For 6 sheets that contain sulfur, the layer spacing, mean nearest-neighbour distance and band gap given here were obtained from PBEsol+D3(BJ) calculations carried out with VASP 6.6.1.

| crystal | form | layer spacing (Å) | mean nearest-neighbour distance (Å) | band gap (eV) |
|---|---|---|---|---|
| InSbTe2S | 2 layers | 9.0889 | 2.8169 | 0.296 |
| SnS2 | 4 layers | 5.5984 | 2.5610 | 1.250 |
| GeSeS | 4 layers | 5.6426 | 2.4616 | 0.000 |
| Zn2In2S5 | 2 layers | 15.0635 | 2.3624 | 0.000 |
| SiS2 | turned 180°, S over a deeper S | 5.5880 | 2.2914 | 1.188 |
| Al2CuS4 | parallel, S over Cu | 11.6849 | 2.2463 | 0.000 |

There is a general tendency for the band gap to be smaller in crystals whose layer spacing is larger. InSbTe2S and GeSeS go against this: InSbTe2S has the larger layer spacing of the two (9.0889 Å against 5.6426 Å), yet its band gap is larger (0.296 eV against 0.000 eV). Of all the crystals in the table, Zn2In2S5 shows the largest layer spacing (15.0635 Å) and SiS2 the smallest (5.5880 Å).